## Values of maximum shift of a host atom, defect formation energy, outward shift of the neighbours and density of states near the Fermi level for point defects in crystals that contain titanium

Listed here are 11 point defects in crystals that contain titanium together with their maximum shift of a host atom, defect formation energy, outward shift of the neighbours and density of states near the Fermi level. All values were obtained from PBEsol calculations carried out in the unnamed code.

```
crystal      crystal structure                                              defect  max. shift of a host atom (Å)  defect formation energy (eV)  mean outward shift of neighbours (Å)  DOS within 0.4 eV of the Fermi level (states/eV per atom)
Ti3Se4                  P6_3/m          Se vacancy (6-fold site), cell of 27 atoms                          0.071                           3.7                                   0.0                                                       0.67
Ti6SiGe2                 P-62m                        Si vacancy, cell of 53 atoms                          0.336                           2.9                                  -0.1                                                       0.77
Hf2Ti5IrSi8                 Pm          Ti vacancy (site 4 of 5), cell of 31 atoms                          0.179                           2.4                                  -0.1                                                       0.45
Ti2SiGe                     Pm          Si vacancy (site 4 of 4), cell of 31 atoms                          0.141                           2.3                                   0.0                                                       0.67
Ti4Si3Ge                  P2/m          Si vacancy (site 2 of 3), cell of 31 atoms                          0.077                           2.1                                   0.0                                                       0.68
TiMnRh2                Heusler                 Mn-on-Rh antisite, cell of 32 atoms                          0.061                           1.2                                  -0.1                                                       0.55
TiPd5Si                 P4/mmm  Ti-on-Pd antisite (12-fold site), cell of 28 atoms                          0.063                           1.1                                   0.0                                                       0.47
Ti2NbSi2                P4/mbm                 Nb-on-Ti antisite, cell of 30 atoms                          0.033                           0.2                                   0.0                                                       0.47
NaTiO2                     R3m                        Na vacancy, cell of 27 atoms                          0.126                          -0.1                                   0.1                                                       0.45
TiTaSi4                   Amm2                 Ti-on-Ta antisite, cell of 30 atoms                          0.037                          -1.0                                   0.0                                                       0.38
HfTiCN                    R-3m                   N-on-C antisite, cell of 32 atoms                          0.021                          -2.1                                   0.0                                                       0.31
```

A higher defect formation energy tends to go with a higher density of states near the Fermi level, although the relation is not strict. Against this tendency, the density of states near the Fermi level of the Ti vacancy in Hf2Ti5IrSi8 is lower than that of the Mn-on-Rh antisite in TiMnRh2, 0.45 states/eV per atom as opposed to 0.55 states/eV per atom, even though the Ti vacancy in Hf2Ti5IrSi8 has the higher defect formation energy of the two (2.4 eV as opposed to 1.2 eV).

Of the crystals listed, the Si vacancy in Ti6SiGe2 has the highest density of states near the Fermi level, at 0.77 states/eV per atom, and the N-on-C antisite in HfTiCN has the lowest, at 0.31 states/eV per atom. Averaged over the 3 crystals that contain germanium, the density of states near the Fermi level is 0.71 states/eV per atom. The remaining crystals give a mean of 0.47 states/eV per atom. For the neutral defects listed, energies refer to exchange of atoms with the pure elements.